The table below lists the shear modulus, formation energy and bulk modulus of 8 crystals that contain magnesium, all calculated with vdW-DF-C09 in SIESTA 5.4.2.

```
crystal   structure  shear modulus (GPa)  formation energy (eV/atom)  bulk modulus (GPa)
MgCd2Cl6      P-31m                   13                       −1.65               25.97
MgCdH4O4       C2/m                   38                       −1.53               64.74
MgGeN2         R-3m                  156                       −0.74              184.54
Mg3P2         P-3m1                   32                       −0.66               62.92
MgSnN2         P3m1                   51                       −0.52              112.08
LiMg2Ag     Heusler                   29                       −0.20               49.37
LiMg2Ga     Heusler                   24                       −0.19               41.03
LiMg2Zn     Heusler                   39                       −0.11               51.49
```

- The highest formation energy in this set belongs to LiMg2Zn (−0.11 eV/atom). The lowest belongs to MgCd2Cl6 (−1.65 eV/atom).
- For these crystals, formation energy and bulk modulus vary largely independently of each other.
- Averaged over the 3 crystals that contain lithium, the formation energy is −0.17 eV/atom. For the remaining crystals it is −1.02 eV/atom.